For 6 crystals of space group I222, density and volume per atom were calculated with UPET 0.3.1 at the PET-OMAD-S level, and the results are collected below. As for the mean atomic mass, it is given by the formula rather than computed.

```
crystal      mean atomic mass (u)  density (g/cm³)  volume per atom (Å³)
AlGaIn2Te4                 104.59             6.15                 28.25
BaAg2SnSe4                  98.46             6.01                 27.20
Al2GaInTe4                  93.61             5.68                 27.35
CaAu2SiS4                   73.79             5.54                 22.11
CaAg2SiS4                   51.52             4.20                 20.37
Mg14SiGeN12                 21.75             3.12                 11.57
```

In general, the volume per atom is larger where the mean atomic mass is higher, with some exceptions. Against this trend, BaAg2SnSe4 has a higher mean atomic mass than Al2GaInTe4 (98.46 u and 93.61 u), but its volume per atom of 27.20 Å³ is smaller than the 27.35 Å³ of Al2GaInTe4.